# Calculated effective electron mass and band gap of crystals that contain barium

For 11 crystals that contain barium, the effective electron mass and band gap given below were calculated with PBE, using CP2K.

| crystal | electron mass (mₑ) | band gap (eV) |
|---|---|---|
| BaCaF4 (R-3m) | 0.53 | 6.42 |
| Ba3ZrHf2O9 (P4/mmm) | 0.51 | 3.24 |
| Ba7SrZn4S12 (Pm) | 0.38 | 2.18 |
| Ba2SnS4 (Ama2) | 0.46 | 2.37 |
| Ba3Zr2SnO9 (P-3m1) | 0.75 | 3.82 |
| BaCaHf2O6 (Imm2) | 0.80 | 4.07 |
| BaZr2SnO6 (Pmm2) | 0.78 | 2.96 |
| BaPtF6 (R-3) | 2.69 | 2.53 |
| Ba2Sn3PbO9 (P4/mmm) | 0.17 | 0.48 |
| Ba3Zr2HfO9 (P-3m1) | 0.48 | 3.21 |
| Ba2Cd2BiAsF2 (P4mm) | 0.19 | 0.52 |

The band gap is largest for BaCaF4, at 6.42 eV, and smallest for Ba2Sn3PbO9, at 0.48 eV. In general, the effective electron mass is larger where the band gap is larger. BaCaF4 departs from this tendency: its band gap is larger than that of BaPtF6 (6.42 eV against 2.53 eV), yet its effective electron mass is smaller (0.53 mₑ against 2.69 mₑ).

Measured band gaps are usually larger than those calculated with PBE. Whether each of these crystals can be prepared is not determined by such calculations. Some are known only as theoretical structures.